**Formation energies of crystals of space group P3m1**

The table gives calculated formation energies for 14 crystals of space group P3m1. The calculations were done in Quantum ESPRESSO at the PBE level. Unlike the other columns, the mean atomic mass is taken from the formula and not from the calculations.

```
crystal      mean atomic mass (u)  formation energy (eV/atom)
Al4B4As3N5                     28                     -0.3205
SrLiLaTi3O9                    35                     -3.0456
Ga2InBN4                       40                     -0.1102
B3SbAsP                        43                      0.0946
Zr2HfTi3N6                     49                     -1.7059
Ti2SiGe3                       57                      0.3497
La5AlO9                        58                     -3.1045
TaMo5N6                        62                     -0.2610
SiGe11                         69                      0.0249
CoNiRu2                        80                      0.1110
MgZn2Te3                       90                     -0.5942
InAg9GeBi                     114                      0.0512
InAg9BiSb                     118                      0.0221
ZnCdHgTe3                     127                     -0.3327
```

The formation energy ranges from -3.1045 eV/atom for La5AlO9 up to 0.3497 eV/atom for Ti2SiGe3. We looked for a link between the mean atomic mass and the formation energy, but in this table there is no clear one. Ti2SiGe3 (57 u) and La5AlO9 (58 u) hardly differ in mean atomic mass. Their formation energies, however, are 0.3497 eV/atom and -3.1045 eV/atom.